For this report I calculated the band gaps of 8 crystals that contain bromine with PBEsol, using FLEUR, and the results are collected in the table. I did not calculate the mean atomic mass, since it can be worked out from the chemical formula alone.

| crystal | structure | band gap (eV) | mean atomic mass (u) |
|---|---|---|---|
| LiBiBr6 | R-3 | 0.00 | 87 |
| Cs2InSbBr6 | Fm-3m | 0.00 | 98 |
| Au2IBr | R3m | 0.00 | 150 |
| CaCdAsBr | P-6m2 | 0.00 | 77 |
| CsSnBr3 | cubic perovskite | 0.26 | 98 |
| CuBr | zinc blende | 0.42 | 72 |
| Mg6As2PBr3 | R32 | 0.61 | 47 |
| LiBr | rock salt | 4.98 | 43 |

There is a rough trend in the table. The crystals with a higher mean atomic mass usually have a smaller band gap. An example that breaks the pattern is CsSnBr3 compared with CaCdAsBr. Its mean atomic mass (98 u) is higher than that of CaCdAsBr (77 u), and still its band gap (0.26 eV) is larger than the 0.00 eV of CaCdAsBr.